# Calculated values of minimum optical phonon frequency and mean nearest-neighbour distance: crystals of space group Cmm2

This entry collects minimum optical phonon frequency and mean nearest-neighbour distance for 9 crystals of space group Cmm2. The values come from MACE-MPA-0 calculations carried out in MACE 0.3.16.

```
crystal	min. optical phonon at Γ (cm⁻¹)	mean nearest-neighbour distance (Å)
ZrSiSn2O8	110.0	1.9250
HfSiSn2O8	107.4	1.9194
Zr2Ta5NbSi4	71.5	2.6458
ZrNb2Pb3O9	14.2	2.1097
ZrSi2GeO8	93.5	1.8317
MnFe7B4	58.8	2.1409
SiGeSn2S8	-227.4	2.3495
AlGa3P2N2	109.8	2.0857
TiSiSn2O8	132.4	1.8962
```

Where the mean nearest-neighbour distance is larger, the minimum optical phonon frequency is usually lower, although the relation is not strict. The tendency does not hold for ZrSiSn2O8 and ZrSi2GeO8. Although ZrSiSn2O8 has a larger mean nearest-neighbour distance (1.9250 Å, against 1.8317 Å for ZrSi2GeO8), its minimum optical phonon frequency of 110.0 cm⁻¹ is higher than the 93.5 cm⁻¹ of ZrSi2GeO8. Along the series TiSiSn2O8 132.4 cm⁻¹, ZrSiSn2O8 110.0 cm⁻¹, HfSiSn2O8 107.4 cm⁻¹, in which one element is replaced by the next down its group, the minimum optical phonon frequency falls at each step. Negative frequencies in the table stand for imaginary modes. Where one appears, the structure is unstable as given.